The table lists effective electron mass, density and volume per atom for 10 crystals that contain bismuth. All values were calculated with PBE+D3(BJ) in VASP 6.6.1.

| crystal | structure | electron mass (mₑ) | density (g/cm³) | volume per atom (Å³) |
|---|---|---|---|---|
| BiAsF10 | P4/m | 1.20 | 4.4 | 15.0 |
| NbBiC2 | P6_3mc | 0.46 | 7.3 | 18.4 |
| Cd2Bi2BrClO4 | Pm | 0.59 | 6.9 | 19.7 |
| Bi2IClO2 | Pmn2_1 | 0.55 | 7.5 | 22.6 |
| Bi2SeS2 | Pm | 0.18 | 7.0 | 26.4 |
| Bi3SbS4Br4 | Pm | 0.39 | 6.2 | 26.7 |
| BiSbTeS2 | R3m | 0.16 | 6.4 | 27.1 |
| Bi3SbTe3S3 | Pm | 0.37 | 7.0 | 28.9 |
| Ba3Na3BiP2 | P-6 | 0.22 | 4.6 | 30.5 |
| BiTeCl | P6_3mc | 0.20 | 6.4 | 32.4 |

The density varies without clear relation to the volume per atom. Density is the mean atomic mass divided by the volume per atom. With mass in u and volume in Å³, multiply by 1.6605 to get g/cm³.